**Calculated defect formation energy and maximum gap near the Fermi level for oxygen vacancies**

Here you find calculated defect formation energy and maximum gap near the Fermi level for 15 oxygen vacancies. The method is PBE, and the program is VASP.

| crystal | crystal structure | defect | defect formation energy (eV) | max. gap near the Fermi level (eV) |
|---|---|---|---|---|
| ZnHgO2 | P3m1 | O vacancy (4-fold site), cell of 35 atoms | 2.2 | 0.450 |
| Ba2AlSbO6 | P4/mmm | O vacancy (next to 1 Al and 1 Sb), cell of 29 atoms | 2.5 | 1.197 |
| Li2CuO2 | Immm | O vacancy, cell of 24 atoms | 2.6 | 0.478 |
| CsAgO | I4/mmm | O vacancy, cell of 35 atoms | 2.7 | 1.346 |
| RbNaH2O2 | Pm | O vacancy (5-fold site), +1% biaxial strain in the (001) plane, cell of 35 atoms | 3.6 | 2.789 |
| Rb2SnO2 | P2_12_12_1 | O vacancy (4-fold site), cell of 39 atoms | 3.8 | 1.163 |
| LiCuO | Cmme | O vacancy, cell of 23 atoms | 4.0 | 1.432 |
| Zn2Al3InO8 | Cm | O vacancy (site 2 of 8), cell of 27 atoms | 4.8 | 1.103 |
| AlInO3 | R32 | O vacancy (2-fold site), cell of 39 atoms | 4.9 | 1.419 |
| Si3GeO8 | C2 | O vacancy (site 4 of 4), cell of 23 atoms | 5.0 | 4.495 |
| ScGaO3 | Cm | O vacancy (next to 1 Ga and 3 Sc), cell of 29 atoms | 5.5 | 1.837 |
| HfSiO4 | I4_1/amd | O vacancy, cell of 35 atoms | 5.7 | 3.087 |
| ZnSiO3 | C2/m | O vacancy (2-fold site), cell of 29 atoms | 5.8 | 2.684 |
| Y2O3 | C2/m | O vacancy (site 3 of 5), cell of 29 atoms | 6.4 | 2.698 |
| Sc2TaNbO8 | P2 | O vacancy (site 3 of 4), cell of 23 atoms | 6.6 | 2.863 |

The maximum gap near the Fermi level is largest for the O vacancy in Si3GeO8 (4.495 eV) and smallest for the O vacancy in ZnHgO2 (0.450 eV). Crystals with a larger maximum gap near the Fermi level tend to have a higher defect formation energy as well. Not all crystals follow it. The O vacancy in RbNaH2O2 has a larger maximum gap near the Fermi level than the O vacancy in AlInO3, 2.789 eV versus 1.419 eV. Its defect formation energy, however, is lower: 3.6 eV versus 4.9 eV. Of the crystals listed, 3 contain silicon. Their maximum gap near the Fermi level averages 3.422 eV, against 1.565 eV for the others. Defect energies here refer to the pure elements as the source and sink of atoms. The defects are neutral.